## Crystals of space group R3 and their shear modulus and elastic constant C44

SevenNet-0 calculations performed in SevenNet provide the shear modulus and elastic constant C44 of the 15 crystals of space group R3 collected here.

```
crystal         shear modulus (GPa)  C44 (GPa)
ZnHgSn2O6                      17.6       5.79
CsKGeH6O6                       6.1      10.32
Si5Sn3                         11.6      11.76
NaH6SeO6F                      16.6      16.21
Ba3Mg2HgB3O9F3                 18.9      16.55
Ti2CdSnO6                      24.8      21.65
CoSnBi2O6                      28.6      30.20
Ru4Si3Ge                       37.0      33.48
LiHf2InO6                      51.3      43.94
Fe4Si3Sn                       45.6      45.49
Li7HfO6                        41.7      50.82
La2ScInO6                      52.6      52.41
Ni3SO6                         66.6      64.14
Co3IrSi4                       70.3      76.07
Sc3AlO6                        84.7      88.89
```

A higher shear modulus is, for most entries, accompanied by a higher elastic constant C44. Compared with Si5Sn3, ZnHgSn2O6 combines a higher shear modulus (17.6 GPa versus 11.6 GPa) with a lower elastic constant C44 (5.79 GPa versus 11.76 GPa), contrary to the tendency stated above. LiHf2InO6 and Li7HfO6 form another such case. With 51.3 GPa, LiHf2InO6 has a higher shear modulus than Li7HfO6 with 41.7 GPa, but its elastic constant C44 is lower, at 43.94 GPa against 50.82 GPa. The elastic constant C44 ranges from 5.79 GPa for ZnHgSn2O6 to 88.89 GPa for Sc3AlO6. The 5 crystals that contain tin have a mean elastic constant C44 of 22.98 GPa, compared with 45.28 GPa for the others. Not all of these crystals are necessarily makeable, and calculations of this kind do not decide the matter. Some exist only on paper.